In this example, CP2K 2026.2 and LDA were used to calculate the volume per atom and lattice parameter c for 9 crystals of the NiAs type that contain tellurium, and the results are collected in the table below.

```
crystal  volume per atom (Å³)  c (Å)
TiTe                     20.2  7.105
NiTe                     17.5  5.126
MnTe                     21.5  6.237
CrTe                     20.9  5.986
CdTe                     27.0  7.005
ZnTe                     22.5  6.575
CoTe                     16.8  5.217
CuTe                     19.7  5.227
ZrTe                     23.0  7.767
```

Among these crystals, CdTe has the largest volume per atom (27.0 Å³). The smallest value, 16.8 Å³, is found for CoTe. As a general pattern, the lattice parameter c tends to be larger where the volume per atom is larger. Some crystals may not follow it. Exceptions do occur, such as MnTe compared with TiTe. With 21.5 Å³ against 20.2 Å³, MnTe has the larger volume per atom, but its lattice parameter c (6.237 Å) is smaller than that of TiTe (7.105 Å).